Table of density, formation energy, minimum direct gap and mean nearest-neighbour distance for crystals of space group Pmmn

This exercise uses calculated data for 8 crystals of space group Pmmn. The table gives density, formation energy, minimum direct gap and mean nearest-neighbour distance, obtained with PBE+D3(BJ) in VASP.

```
crystal  density (g/cm³)  formation energy (eV/atom)  minimum direct gap (eV)  mean nearest-neighbour distance (Å)
AlHO2               3.09                       -2.32                     5.06                                 1.43
GaSBr               4.40                       -0.79                     1.47                                 2.46
Nb2O5               4.48                       -2.67                     2.95                                 1.86
ZrBrN               4.79                       -1.78                     1.81                                 2.35
Ta2Se5              5.76                       -0.33                     0.80                                 2.39
WMoS4               6.51                       -0.98                     1.44                                 2.40
HfNCl               6.59                       -1.96                     2.17                                 2.28
WMoSe4              8.32                       -0.62                     1.06                                 2.53
```

The highest formation energy in the table belongs to Ta2Se5, at -0.33 eV/atom. The lowest belongs to Nb2O5, at -2.67 eV/atom. A tendency appears when we sort by the minimum direct gap. As the minimum direct gap becomes larger, the formation energy mostly becomes lower. An exception to the trend: AlHO2 has a larger minimum direct gap than Nb2O5 (5.06 eV against 2.95 eV), but a higher formation energy (-2.32 eV/atom against -2.67 eV/atom).